Overview of crystals that contain barium with calculated effective electron mass, volume per atom and minimum direct gap

The values in this table come from r2SCAN calculations in VASP and cover the effective electron mass, volume per atom and minimum direct gap of 10 crystals that contain barium. The calculations do not produce the mean atomic mass. It comes directly from the chemical formula.

```
crystal              electron mass (mₑ)  mean atomic mass (u)  volume per atom (Å³)  minimum direct gap (eV)
BaSr2Ti3O9 (P4/mmm)                0.62                 40.01                  12.2                     2.53
Ba3ZrTi2O9 (Cmmm)                  0.69                 49.53                  13.5                     2.60
BaMgZrHfO6 (I-4)                   1.13                 52.73                  13.2                     4.52
Ba2TiSnO6 (Pmm2)                   0.39                 53.72                  13.6                     3.12
Ba3ZrSn2O9 (Cmmm)                  0.33                 58.98                  14.4                     3.19
BaZr2PbO6 (Cmcm)                   0.66                 62.30                  14.6                     3.71
BaCaHf2O6 (I4mm)                   0.61                 63.04                  14.1                     4.27
BaHf2SnO6 (Pmm2)                   0.89                 70.90                  14.3                     3.65
BaO (NiAs type)                    0.56                 76.66                  20.5                     2.92
BaMg2Sb2 (P-3m1)                   0.34                 85.89                  32.7                     1.93
```

BaSr2Ti3O9 marks the lower end of the volume per atom values with 12.2 Å³, and BaMg2Sb2 the upper end with 32.7 Å³. In general, the volume per atom rises with the mean atomic mass, although not in every case. BaCaHf2O6 departs from this tendency: its mean atomic mass is higher than that of Ba3ZrSn2O9 (63.04 u against 58.98 u), yet its volume per atom is smaller (14.1 Å³ against 14.4 Å³). Likewise, BaHf2SnO6 reaches a higher mean atomic mass than BaZr2PbO6, 70.90 u compared with 62.30 u, while its volume per atom is smaller, with 14.3 Å³ for BaHf2SnO6 and 14.6 Å³ for BaZr2PbO6.